The table below lists the work function, mean nearest-neighbour distance and density of states near the Fermi level of 12 films that contain aluminium, all calculated with PBEsol in GPAW.

```
crystal           crystal structure                     film  work function (eV)  mean nearest-neighbour distance (Å)  DOS within 0.2 eV of the Fermi level (states/eV per atom)
Al5Ag(100)                     C2/m                    7.0 Å               4.057                                 2.83                                                       0.49
TaAl(110)                    P4/mmm                    7.9 Å               4.187                                 2.77                                                       0.61
TiAl(110)                         –  10 Å, Al at the surface               4.104                                 2.77                                                       0.89
Li7Al6Cd2(10-11)                  –  11 Å, Cd at the surface               4.144                                 2.71                                                       0.24
V2ZnAl(110)                  P4/mmm                    9.1 Å               4.190                                 2.55                                                       0.80
VAl(11-20)                  WC type                    8.2 Å               4.015                                 2.55                                                       1.18
AlCuRu2(100)                 Pmn2_1                    6.5 Å               4.899                                 2.55                                                       0.85
Al2CuRh(110)                 P4/mmm                    6.3 Å               4.745                                 2.54                                                       0.44
AlP(10-10)                NiAs type                   18.6 Å               5.719                                 2.49                                                       0.22
Al2Cu3(001)                    C2/m                   15.5 Å               4.468                                 2.47                                                       0.29
Al3CoNi2(110)                P4/mmm                    6.0 Å               4.839                                 2.43                                                       0.63
AlCo(110)                 CsCl type                   12.0 Å               4.970                                 2.42                                                       0.52
```

Between AlCo(110), at 2.42 Å, and Al5Ag(100), at 2.83 Å, lie the mean nearest-neighbour distances of all the other crystals. Sort the crystals by mean nearest-neighbour distance, and their work functions mostly run the other way.

Compare TaAl(110) with VAl(11-20). The mean nearest-neighbour distance is larger for TaAl(110), 2.77 Å against 2.55 Å, and still the work function of TaAl(110) is larger: 4.187 eV against 4.015 eV. Another exception involves AlCuRu2(100) and Al2Cu3(001). The mean nearest-neighbour distance of AlCuRu2(100) is larger, at 2.55 Å compared with 2.47 Å, but its work function is larger: 4.899 eV versus 4.468 eV.